**Calculated minimum optical phonon frequency, mean nearest-neighbour distance and elastic constant C44 of crystals of space group R32**

Calculated minimum optical phonon frequency, mean nearest-neighbour distance and elastic constant C44 for 9 crystals of space group R32. Method: PET-MAD-S 1.6. Code: UPET.

```
crystal   min. optical phonon at Γ (cm⁻¹)  mean nearest-neighbour distance (Å)  C44 (GPa)
Li5As                              116.05                               2.7339       11.3
Li5Sb                              116.05                               2.8222       14.4
InAu5                               39.14                               2.9429       19.4
Zr3W3Sb2                            80.92                               2.7340       78.7
Ti3W3Sb2                            88.08                               2.6270      105.2
NbRu11                             109.46                               2.6415      113.4
TaRu11                              99.63                               2.6416      118.9
Ru11W                              105.03                               2.6364      124.6
TaNb2N3                            218.48                               2.2252      209.6
```

- Largest value of elastic constant C44 is for TaNb2N3 (209.6 GPa). Smallest is for Li5As (11.3 GPa).
- Trend: higher elastic constant C44, smaller mean nearest-neighbour distance. It holds for most rows, not all.
- One case that does not fit: InAu5 against Li5As. The elastic constant C44 of InAu5 is higher (19.4 GPa against 11.3 GPa). Its mean nearest-neighbour distance is larger (2.9429 Å against 2.7339 Å).